For 9 crystals of space group I4/mmm that contain ruthenium, the density and mean nearest-neighbour distance given here were calculated with PBE, using the unnamed code. The column giving the mean atomic mass follows from the formula and therefore carries no computational uncertainty.

```
crystal   density (g/cm³)  mean nearest-neighbour distance (Å)  mean atomic mass (u)
LaRu2As2            8.492                               2.6169                  98.2
YRu2P2              7.442                               2.5030                  70.6
Ru                 11.771                               2.6617                 101.1
ZrRu2N3             8.710                               2.1088                  55.9
Sr2RuO4             5.828                               2.1282                  48.6
BaRu2As2            7.492                               2.6471                  97.9
Al4CoRu             4.609                               2.5058                  44.7
PtRu2              15.270                               2.6421                 132.4
LuRu2Si2            8.785                               2.5266                  86.7
```

A tendency can be seen for the mean nearest-neighbour distance to be larger in those crystals whose mean atomic mass is higher. An exception is ZrRu2N3 compared with Al4CoRu: its mean atomic mass is higher, 55.9 u against 44.7 u, yet its mean nearest-neighbour distance, 2.1088 Å, is smaller than the 2.5058 Å of Al4CoRu. The mean nearest-neighbour distance ranges from 2.1088 Å for ZrRu2N3 to 2.6617 Å for Ru.